**Table of longitudinal speed of sound and density of states near the Fermi level for crystals of space group P4/mmm that contain oxygen**

The table lists the longitudinal speed of sound and density of states near the Fermi level of 8 crystals of space group P4/mmm that contain oxygen, calculated with PBEsol in VASP 6.6.1.

```
crystal    longitudinal speed of sound (km/s)  DOS within 0.2 eV of the Fermi level (states/eV per atom)
SrFeO2                                  6.319                                                      0.463
TiNbPb2O6                               5.875                                                      0.242
BaNaZr2O6                               7.047                                                      0.593
Ba2NbFeO6                               6.320                                                      0.254
SrCuO2                                  6.079                                                      0.179
SrAuO2                                  4.480                                                      0.118
Sr2TiNbO6                               7.687                                                      0.189
SrAgO2                                  5.227                                                      0.155
```

Where the longitudinal speed of sound is higher, the density of states near the Fermi level is usually higher too, although the relation is not strict. Sr2TiNbO6 and SrFeO2 run against this trend. The longitudinal speed of sound of Sr2TiNbO6 is higher (7.687 km/s versus 6.319 km/s), while its density of states near the Fermi level is lower (0.189 states/eV per atom versus 0.463 states/eV per atom). Sr2TiNbO6 has the highest longitudinal speed of sound in the table, at 7.687 km/s, while SrAuO2 has the lowest, at 4.480 km/s.